For 13 crystals of space group I4/mmm that contain oxygen, the maximum zone-centre phonon frequency without LO shift, shear modulus and bulk modulus were calculated with SevenNet-l3i5, using SevenNet, and are collected in the table that follows.

```
crystal      max. phonon at Γ, no LO shift (cm⁻¹)  shear modulus (GPa)  bulk modulus (GPa)
K2Na2I2O                                      374                  7.1               16.97
Sr4Sb2O                                       288                 18.4               37.63
Na2BeO2                                      1479                 22.7               47.56
La2AsO2                                       455                 27.6               54.00
Sc2Pb3O5F2                                    633                 28.9               74.41
Sr2Ti2P2OF2                                   432                 38.2               76.20
Ca2In2O5                                      858                 37.2               78.88
Sr2AgO4                                       560                 43.4               99.98
Ce2CuO4                                       466                 42.2              125.60
Zr2N2O                                        727                 31.9              142.06
Ce2AuO4                                       532                 29.5              150.29
Mg3Cu2O5                                      543                 68.5              162.80
Ti2N2O                                        693                 30.3              180.02
```

On the whole, crystals with a higher shear modulus also have a higher bulk modulus. One exception is Sr2AgO4. Its shear modulus of 43.4 GPa exceeds the 30.3 GPa of Ti2N2O, while its bulk modulus, at 99.98 GPa, is lower than that of Ti2N2O, at 180.02 GPa. Of the crystals in the table, Mg3Cu2O5 has the highest shear modulus, at 68.5 GPa, and K2Na2I2O the lowest, at 7.1 GPa.